**Calculated maximum shift of a host atom and defect formation energy: hafnium vacancies**

Here 10 hafnium vacancies are listed with maximum shift of a host atom and defect formation energy. These values were calculated in GPAW 26.7.0 with PBEsol.

\begin{tabular}{lrrrr}
\hline
crystal & crystal structure & defect & max. shift of a host atom (Å) & defect formation energy (eV) \\
\hline
ZrHfN2Cl2 & – & Hf vacancy, sheet, cell of 23 atoms & 0.15 & 12.41 \\
Hf4BC3 & Pm-3m & Hf vacancy (next to 6 C), cell of 31 atoms & 0.10 & 9.99 \\
HfSe2 & – & Hf vacancy, sheet, cell of 35 atoms & 0.08 & 7.26 \\
Hf2SnS6 & – & Hf vacancy, sheet, cell of 26 atoms & 1.19 & 6.97 \\
ZrHfTiN3 & P3m1 & Hf vacancy, cell of 23 atoms & 0.11 & 3.26 \\
Hf2Cu & I4/mmm & Hf vacancy, −1\% biaxial strain in the (001) plane, cell of 26 atoms & 0.08 & 3.05 \\
ZrHf & WC type & Hf vacancy, cell of 35 atoms & 0.03 & 2.29 \\
HfSi & Pnma & Hf vacancy, cell of 31 atoms & 0.12 & 1.96 \\
HfH2 & I4/mmm & Hf vacancy, cell of 47 atoms & 0.06 & 0.31 \\
ScHfSi & P6\_3/mmc & Hf vacancy, cell of 35 atoms & 0.34 & 0.12 \\
\hline
\end{tabular}

The defect formation energy is highest for the Hf vacancy in ZrHfN2Cl2 (12.41 eV). It is lowest for the Hf vacancy in ScHfSi (0.12 eV). The defect formation energy does not follow the maximum shift of a host atom in any clear way here.

The defects are neutral. Their energies refer to atoms exchanged with the pure elements.